Crystals of three elements and their calculated mean nearest-neighbour distances

Listed below are the mean nearest-neighbour distances of 15 crystals of three elements, as calculated in UPET 0.3.1 with PET-OMat-S. The mean atomic mass listed in the table is not a result of the calculations but follows directly from the chemical formula.

| crystal | mean nearest-neighbour distance (Å) | mean atomic mass (u) |
|---|---|---|
| HfMoO5 (I4mm) | 1.8690 | 51 |
| Li8HfO6 (R-3) | 1.9414 | 22 |
| VIr3O8 (Cmmm) | 1.9674 | 63 |
| ScGaO3 (R-3) | 1.9918 | 33 |
| KNbO3 (R-3) | 2.0856 | 36 |
| CaMoO3 (cubic perovskite) | 2.1766 | 37 |
| ScBiO3 (P3m1) | 2.2188 | 60 |
| CrNiAs (Pmm2) | 2.3848 | 62 |
| Al4NiCu (P4/mmm) | 2.4680 | 38 |
| Si2Ge5Sn (R3m) | 2.4704 | 67 |
| CePd2Si2 (I4/mmm) | 2.5705 | 82 |
| Ni3Cu3Sn2 (Amm2) | 2.5709 | 76 |
| Li2GaSb (Heusler) | 2.9263 | 51 |
| YHf2Ta (Pmm2) | 3.0454 | 157 |
| SnPb2Se3 (I4/mmm) | 3.0520 | 128 |

The mean nearest-neighbour distance ranges from 1.8690 Å for HfMoO5 to 3.0520 Å for SnPb2Se3. In most cases, a higher mean atomic mass is accompanied by a larger mean nearest-neighbour distance. VIr3O8 departs from this tendency: its mean atomic mass is higher than that of Al4NiCu (63 u against 38 u), yet its mean nearest-neighbour distance is smaller (1.9674 Å against 2.4680 Å).